A table of Drude plasma energy and shear modulus for crystals of space group F-43m

For 8 crystals of space group F-43m, the Drude plasma energy and shear modulus were calculated with PBEsol in VASP, and the results are collected below.

| crystal | Drude plasma energy (eV) | shear modulus (GPa) |
|---|---|---|
| Li2GaAu | 7.750 | 31.97 |
| Li2GaPd | 7.458 | 31.61 |
| Mg2AlPd | 6.656 | 28.28 |
| LuInCuAu | 5.532 | 30.52 |
| AlCu2Ru | 4.753 | 59.86 |
| AlNiRhRu | 4.200 | 92.18 |
| TiCu4Ag | 3.606 | 70.24 |
| TiCu4Ir | 3.195 | 73.14 |

The shear modulus ranges from 28.28 GPa for Mg2AlPd up to 92.18 GPa for AlNiRhRu. Crystals with a higher shear modulus tend to have a lower Drude plasma energy. Not every pair fits, however. Compared with Mg2AlPd, Li2GaAu has the higher shear modulus, 31.97 GPa against 28.28 GPa, and still its Drude plasma energy of 7.750 eV is higher than the 6.656 eV of Mg2AlPd.